Below are calculated maximum gap near the Fermi level and substitution energy for 11 point defects in crystals that contain oxygen. Method: LDA, program: VASP.

| crystal | crystal structure | defect | max. gap near the Fermi level (eV) | substitution energy (eV) |
|---|---|---|---|---|
| SiO2 | P4_2/mnm | Zn-doped, cell of 24 atoms | 5.434 | 8.06 |
| Mg2ZnO3 | P-3m1 | Sb-doped, +1.2% biaxial strain in the (0001) plane, cell of 24 atoms | 1.428 | 8.02 |
| Ba3W2O9 | R-3c | K-doped, cell of 28 atoms | 3.475 | 4.69 |
| Hf2SiSnO8 | I-4m2 | Bi-doped, cell of 48 atoms | 2.028 | 3.25 |
| GeSn3O8 | Immm | Bi-doped, cell of 24 atoms | 0.254 | 3.01 |
| PbO | P6_3mc | Sb-doped, cell of 32 atoms | 1.198 | 0.50 |
| NbAlO4 | Cmmm | F-doped, cell of 24 atoms | 1.206 | -0.17 |
| BaZrO3 | cubic perovskite | Hf-doped, cell of 35 atoms | 3.155 | -0.50 |
| Mg2TiGeO6 | R3 | Hf-doped, cell of 40 atoms | 3.363 | -0.88 |
| KLaTi2O6 | P4/mmm | Ba-doped, cell of 40 atoms | 2.000 | -1.78 |
| SnPbBi2O6 | R3 | La-doped, cell of 40 atoms | 2.047 | -5.72 |

The largest maximum gap near the Fermi level belongs to Zn-doped SiO2 (5.434 eV), the smallest to Bi-doped GeSn3O8 (0.254 eV). Sorting by maximum gap near the Fermi level tells little about substitution energy. The two look unrelated in this set. Bi-doped Hf2SiSnO8 and La-doped SnPbBi2O6 are close in maximum gap near the Fermi level, 2.028 eV against 2.047 eV. In substitution energy they sit well apart, 3.25 eV against -5.72 eV. Note on the defects: they are neutral, and atoms are exchanged with the pure elements in the energies.